Calculated density of states near the Fermi level and Fermi velocity in crystals that contain hydrogen

Here 7 crystals that contain hydrogen are listed with density of states near the Fermi level and Fermi velocity. These values were calculated in FLEUR with PBEsol. The structures used here come from an earlier relaxation with r2SCAN. Mean atomic masses come from the chemical formula alone.

```
crystal  structure  DOS within 0.2 eV of the Fermi level (states/eV per atom)  mean Fermi velocity (×10⁵ m/s)  mean atomic mass (u)
TiH2      fluorite                                                       0.58                            1.92                    17
NbH         I4/mmm                                                       0.53                            4.80                    47
TiH2        I4/mmm                                                       0.40                            2.34                    17
LiCdH2      P4/mmm                                                       0.18                            8.80                    30
VH       rock salt                                                       0.79                            3.03                    26
HfH2        I4/mmm                                                       0.18                            4.88                    60
LuH2      fluorite                                                       0.20                            7.13                    59
```

Crystals with a higher Fermi velocity mostly have a lower density of states near the Fermi level. The rule has exceptions. The tendency fails for NbH and TiH2 (I4/mmm). The Fermi velocity is 4.80 ×10⁵ m/s for NbH and 2.34 ×10⁵ m/s for TiH2 (I4/mmm). The density of states near the Fermi level is 0.53 states/eV per atom for NbH and 0.40 states/eV per atom for TiH2 (I4/mmm), so that of NbH is higher. The Fermi velocity hardly separates NbH (4.80 ×10⁵ m/s) from HfH2 (4.88 ×10⁵ m/s). The density of states near the Fermi level does, at 0.53 states/eV per atom against 0.18 states/eV per atom.